Using the unnamed code and PBEsol, we calculated the maximum shift of a host atom and maximum gap near the Fermi level for 10 point defects in crystals that contain gallium, and the table shows the results.

```
crystal,crystal structure,defect,max. shift of a host atom (Å),max. gap near the Fermi level (eV)
Ga3PO7,R3m,"O interstitial, cell of 34 atoms",0.674,2.28
AlGa2In3P6,P31m,"P-on-Ga antisite, cell of 36 atoms",0.175,0.38
ScAl2GaN4,Pm,"N vacancy (next to 1 Al, 1 Ga and 2 Sc), +3% biaxial strain in the (010) plane, cell of 31 atoms",0.165,1.24
MgAlGaSe4,I-4,"Ga-on-Al antisite, cell of 35 atoms",0.029,2.14
GaInTeSe,–,"Se-on-Te antisite, sheet, cell of 36 atoms",0.045,0.53
Al3Ga2InN6,Pm,"N-on-Al antisite (site 3 of 3), cell of 24 atoms",0.237,0.85
Al2GaAs2P,Cm,"P-on-Ga antisite, cell of 36 atoms",0.106,0.54
AlGaInP3,C2,"Ga-on-Al antisite (site 1 of 2), cell of 36 atoms",0.008,1.42
Ga4CdO7,C2/c,"O interstitial, cell of 25 atoms",0.798,1.86
Ga2AsP,P-4m2,"P vacancy, cell of 31 atoms",0.232,0.45
```

Of all the crystals here, the O interstitial in Ga4CdO7 has the largest maximum shift of a host atom (0.798 Å) and the Ga-on-Al antisite in AlGaInP3 the smallest (0.008 Å). Whatever the maximum gap near the Fermi level, the maximum shift of a host atom seems to go its own way in this table. Split the table in two. The 6 crystals that contain aluminium average 0.120 Å in maximum shift of a host atom, the others 0.437 Å.